Crystals of space group Amm2: Debye temperature and bulk modulus

The table below lists the Debye temperature and bulk modulus of 11 crystals of space group Amm2, all of which were calculated with MACE-MPA-0 in MACE.

```
crystal	elastic Debye temperature (K)	bulk modulus (GPa)
Ga3InSb3As	218	46.42
Ba2Na3SrP3	281	37.29
Mg2ZnHgO4	305	92.24
Mn5NiGeSn	353	77.17
Zr3CoPd2Ge3	384	151.16
Zr3Ta3Mo2Si4	415	184.31
Co5IrW2	461	291.24
Ti3Co2NiSi3	536	184.15
ZrHfAl4O10	554	159.78
TaNb4N5	645	405.97
Al4SiSnO10	717	194.70
```

Crystals with a higher Debye temperature tend to have a higher bulk modulus as well, although this is a general tendency and not a strict rule. One exception can be seen when comparing ZrHfAl4O10 with Zr3Ta3Mo2Si4. Although ZrHfAl4O10 has the higher Debye temperature (554 K against 415 K), its bulk modulus of 159.78 GPa is lower than that of Zr3Ta3Mo2Si4, which is 184.31 GPa. Of all the crystals in the table, TaNb4N5 has the highest bulk modulus at 405.97 GPa, while Ba2Na3SrP3 has the lowest bulk modulus at 37.29 GPa.